# Effective hole mass, effective electron mass and formation energy calculated for crystals of space group Cm that contain germanium

The following table summarizes the effective hole mass, effective electron mass and formation energy of 6 crystals of space group Cm that contain germanium, as calculated with GPAW 26.7.0 at the r2SCAN level. The values of the mean atomic mass follow from the formula of each crystal and are not computed quantities.

```
crystal        hole mass (mₑ)  electron mass (mₑ)  mean atomic mass (u)  formation energy (eV/atom)
GeSnTeSe                0.296                 0.2                 99.48                       −0.20
Ge2PbTe2Se              0.253                 0.5                114.44                       −0.23
Si4Ge5Sn                0.144                 0.2                 59.42                        0.05
ZrSi2Ge4SnO16           1.499                 0.3                 33.86                       −2.22
Si3Ge11                 0.106                 0.2                 63.08                        0.01
CsGeBr2Cl               0.184                 0.2                 80.16                       −1.42
```

The formation energy ranges from −2.22 eV/atom for ZrSi2Ge4SnO16 to 0.05 eV/atom for Si4Ge5Sn. In most cases, the formation energy is lower where the effective hole mass is larger. Contrary to this tendency, GeSnTeSe has a larger effective hole mass than CsGeBr2Cl (0.296 mₑ against 0.184 mₑ), while its formation energy is higher (−0.20 eV/atom against −1.42 eV/atom).